This table covers 9 crystals of space group P3m1. Its columns give the elastic constant C12, Young's modulus, maximum zone-centre phonon frequency without LO shift and elastic constant C11. The numbers come from r2SCAN+D3(BJ) calculations run in VASP 6.6.1.

| crystal | C12 (GPa) | Young's modulus (GPa) | max. phonon at Γ, no LO shift (cm⁻¹) | C11 (GPa) |
|---|---|---|---|---|
| GeSeS | 44.11 | 62 | 368.44 | 153 |
| AlGaInAs3 | 43.57 | 100 | 372.75 | 128 |
| Be2AsI | 40.77 | 54 | 621.63 | 132 |
| Mg2AsCl | 39.96 | 35 | 353.47 | 88 |
| AlGaInSb3 | 35.51 | 69 | 322.06 | 90 |
| AlGaIn2Sb4 | 34.86 | 67 | 316.86 | 88 |
| GaInSb2 | 34.43 | 66 | 211.54 | 84 |
| Al4TeSeS2 | 27.58 | 48 | 472.64 | 103 |
| Al4TeSe2S | 25.85 | 46 | 465.83 | 98 |

Which crystal has the highest maximum zone-centre phonon frequency without LO shift? The answer is Be2AsI, with 621.63 cm⁻¹. The lowest maximum zone-centre phonon frequency without LO shift is found for GaInSb2, with 211.54 cm⁻¹. Now compare the elastic constant C11 with the maximum zone-centre phonon frequency without LO shift. Crystals with a higher elastic constant C11 mostly have a higher maximum zone-centre phonon frequency without LO shift as well. This is a tendency, not a strict rule. Take GeSeS and Al4TeSeS2 as a counterexample. Their elastic constant C11 values are 153 GPa and 103 GPa. Their maximum zone-centre phonon frequency without LO shift values are 368.44 cm⁻¹ and 472.64 cm⁻¹. So GeSeS has the higher elastic constant C11, but its maximum zone-centre phonon frequency without LO shift is lower. Some crystals contain antimony. There are 3 of them. On average, their maximum zone-centre phonon frequency without LO shift is 283.49 cm⁻¹. For the others, the average is 442.46 cm⁻¹.